Table of mean nearest-neighbour distance, density and formation energy for crystals that contain antimony

Calculations with LDA in CP2K gave the mean nearest-neighbour distance, density and formation energy shown here for 18 crystals that contain antimony. Mean atomic masses are taken from the formulas, not from the calculations.

| crystal | mean nearest-neighbour distance (Å) | mean atomic mass (u) | density (g/cm³) | formation energy (eV/atom) |
|---|---|---|---|---|
| Ga2In2Sb3P (P-42m) | 2.56 | 96 | 5.59 | -0.1239 |
| SiGe5Sb8 (Pm) | 2.66 | 98 | 5.07 | 0.3359 |
| AlInBSb3 (Cm) | 2.42 | 86 | 5.55 | 0.1496 |
| Bi2Sb2Te2SeS3 (Pm) | 2.79 | 109 | 6.76 | -0.2152 |
| Sb4Te3Se3 (C2/m) | 2.87 | 111 | 6.34 | -0.1508 |
| KSbF6 (Fm-3m) | 1.99 | 34 | 2.60 | -2.5125 |
| Al4SbAs3 (P3m1) | 2.47 | 57 | 3.97 | -0.3902 |
| GeBiSbSe4 (R3m) | 2.76 | 103 | 7.17 | -0.0674 |
| In2SbAs (R3m) | 2.67 | 107 | 5.77 | -0.1371 |
| Ga2In2Sb3P (Cmm2) | 2.54 | 96 | 5.59 | -0.1239 |
| In6SbAsP4 (C222) | 2.57 | 84 | 5.23 | -0.1766 |
| In3BSb4 (P-43m) | 2.51 | 105 | 6.03 | 0.1470 |
| In5Sb2As3 (C2) | 2.66 | 104 | 5.78 | -0.1619 |
| GaIn3Sb2AsP (Pm) | 2.54 | 95 | 5.60 | -0.1495 |
| B4Sb3As (P-43m) | 2.15 | 60 | 6.13 | 0.3085 |
| Ca2SbCl (P3m1) | 2.84 | 59 | 3.10 | -1.6081 |
| Al4SbAs2P (R3m) | 2.43 | 51 | 3.68 | -0.4155 |
| Ga2In4Sb3As2P (C2) | 2.52 | 95 | 5.66 | -0.1686 |

The highest density in the table belongs to GeBiSbSe4 (7.17 g/cm³), the lowest density to KSbF6 (2.60 g/cm³). A higher density mostly goes with a higher mean atomic mass in this set. The tendency does not hold in every case. Compare B4Sb3As and SiGe5Sb8: the former has the higher density (6.13 g/cm³ against 5.07 g/cm³), but its mean atomic mass is lower (60 u against 98 u). That SiGe5Sb8 is less dense than B4Sb3As despite heavier atoms is due to the volume per atom, which is 31.92 Å³ in SiGe5Sb8 and 16.36 Å³ in B4Sb3As. Splitting the table into the 3 crystals that contain selenium and the rest gives a mean density of 6.76 g/cm³ for the first group and 5.02 g/cm³ for the second. For In3BSb4 and B4Sb3As, the density is 6.03 g/cm³ and 6.13 g/cm³ respectively, nearly the same, whereas the mean atomic mass is 105 u and 60 u.